## Table of minimum direct gaps: crystals that contain gallium

Using VASP 6.6.1, the minimum direct gaps of 10 crystals that contain gallium were calculated with PBE+D3. The results are set out in the table below. The geometries were not relaxed with the method used here but beforehand with PBE. The column for mean atomic mass is included for comparison. It is fixed by the formula rather than obtained from the calculations.

| crystal | structure | minimum direct gap (eV) | mean atomic mass (u) |
|---|---|---|---|
| GaAlN2 | P3m1 | 2.6 | 31.2 |
| AlGa2InO6 | Cm | 2.2 | 37.7 |
| AlGaIn2O6 | Cm | 1.5 | 42.2 |
| Ga5AsP4 | I-4m2 | 1.3 | 54.7 |
| AlGa2InS6 | Cm | 1.1 | 47.4 |
| AlGaCu2S4 | I-4 | 1.1 | 44.0 |
| CaGaGeH | P3m1 | 0.8 | 45.9 |
| AlGa2As3 | P3m1 | 0.5 | 65.2 |
| AlGa2InSe6 | Cm | 0.5 | 75.5 |
| AlGaInAs3 | Imm2 | 0.3 | 72.7 |

No crystal in the table exceeds GaAlN2 in minimum direct gap, which reaches 2.6 eV there, and none falls below AlGaInAs3, at 0.3 eV. Crystals with a higher mean atomic mass mostly have a smaller minimum direct gap. The tendency has exceptions. One is Ga5AsP4, which has a higher mean atomic mass than CaGaGeH (54.7 u against 45.9 u) but a minimum direct gap of 1.3 eV, larger than the 0.8 eV of CaGaGeH. Along AlGa2InO6 2.2 eV, AlGa2InS6 1.1 eV, AlGa2InSe6 0.5 eV, where one element moves down its group while the rest stay the same, the minimum direct gap decreases step by step.